For 9 crystals that contain silicon, the formation energy and minimum direct gap were calculated with VASP 6.6.1 at the PBEsol level and are given in the table. The mean atomic mass depends only on the formula and is therefore not a calculated result.

| crystal | structure | formation energy (eV/atom) | mean atomic mass (u) | minimum direct gap (eV) |
|---|---|---|---|---|
| Ti3Si3N8 | Pm | −1.2650 | 24 | 1.8 |
| ZrSiO4 | Ima2 | −3.0023 | 31 | 4.5 |
| Li2WSiO6 | P4/m | −2.2960 | 32 | 2.3 |
| Si2GeC | I-42d | 0.1021 | 35 | 0.4 |
| TiSiSn2O8 | P-1 | −2.3066 | 37 | 2.0 |
| HfSi3C4 | R3m | −0.1147 | 39 | 1.4 |
| HfSiSn2O8 | Cmmm | −2.4115 | 48 | 2.2 |
| ZnCuAgSiS4 | I-4 | −0.5274 | 49 | 1.1 |
| SiSn | P-6m2 | 0.1323 | 73 | 0.2 |

Crystals with a larger minimum direct gap mostly have a lower formation energy. This does not hold for Li2WSiO6 and TiSiSn2O8: Li2WSiO6 has the larger minimum direct gap of the two, 2.3 eV compared with 2.0 eV, while its formation energy of −2.2960 eV/atom is higher than the −2.3066 eV/atom of TiSiSn2O8. The minimum direct gap ranges from 0.2 eV for SiSn to 4.5 eV for ZrSiO4. For the 4 crystals that contain oxygen, the mean minimum direct gap is 2.8 eV. The rest have a mean of 1.0 eV. The calculations say nothing about whether all of these crystals can be made, and some of them exist only on paper.